## Crystals of space group P-3m1 that contain iron compared by formation energy and volume per atom

The table below lists the formation energy and volume per atom of 8 crystals of space group P-3m1 that contain iron. All values were calculated with PBE in VASP 6.6.1.

| crystal | formation energy (eV/atom) | volume per atom (Å³) |
|---|---|---|
| CrFe4W | 0.08 | 11.68 |
| ScTaFe4 | -0.23 | 13.60 |
| Dy2MnFe4Ge8 | -0.24 | 15.82 |
| HfTaFe4 | -0.26 | 13.58 |
| Na2LiFeF6 | -2.48 | 13.22 |
| K2LiFeF6 | -2.61 | 14.97 |
| Rb2LiFeF6 | -2.62 | 16.32 |
| Cs2LiFeF6 | -2.64 | 18.24 |

Of all the crystals in the table, CrFe4W has the highest formation energy, 0.08 eV/atom, and Cs2LiFeF6 has the lowest, -2.64 eV/atom. Crystals with a higher formation energy mostly have a smaller volume per atom. The trend is not followed by ScTaFe4 and Na2LiFeF6. The formation energy of ScTaFe4 is higher (-0.23 eV/atom, against -2.48 eV/atom for Na2LiFeF6), while the volume per atom of ScTaFe4, at 13.60 Å³, is larger than the 13.22 Å³ of Na2LiFeF6. K2LiFeF6 and Cs2LiFeF6 are close in formation energy, -2.61 eV/atom against -2.64 eV/atom, yet they differ clearly in volume per atom, 14.97 Å³ against 18.24 Å³. Look at the series Na2LiFeF6 -2.48 eV/atom, K2LiFeF6 -2.61 eV/atom, Rb2LiFeF6 -2.62 eV/atom, Cs2LiFeF6 -2.64 eV/atom. Only one element is swapped, each time for the next one down its group, and the formation energy goes down every time.